Numerical experiment: band gaps of crystals that contain antimony

r2SCAN+D4 calculations in VASP supplied the band gaps of the 19 crystals that contain antimony in the following table. No relaxation was performed at this stage. The structures had already been relaxed with PBE+D3(BJ). The mean atomic mass is fixed by the composition and is not an outcome of the calculations.

```
crystal             mean atomic mass (u)  band gap (eV)
BiSbTe3 (C2/m)                     142.7          0.267
Hg2Sb2Te5 (P-3m1)                  142.5          0.000
Bi2Sb2Te5S (Pm)                    133.2          0.416
BiSbTe2Se (P2_1/m)                 133.0          0.328
Sb2Te3 (Pnma)                      125.3          0.463
Sb2Te3 (R-3m)                      125.3          0.000
BiSbSe2I2 (Pmn2_1)                 123.7          1.639
Cd2Sb2Te5 (P-3m1)                  122.9          0.000
InSbTe2Se (R3m)                    114.2          0.151
BiSbSe3 (Pnma)                     113.5          0.934
Sb4Te4SeS (Pm)                     110.8          0.413
Bi2Sb2Se5S (Pm)                    108.8          0.313
Sb8Te3Se9 (Pm)                     103.4          0.661
BiSbS2 (P3m1)                       98.7          0.000
Ca4SbI5 (I4/mmm)                    91.7          2.089
Sb4SeS5 (Cm)                        72.6          0.294
AlGaSbN (R3m)                       58.1          0.000
AlBSbN (Pmm2)                       43.4          0.000
B3SbN4 (Pmm2)                       26.3          0.000
```

Whether the band gap is high or low tells little about the mean atomic mass of these crystals.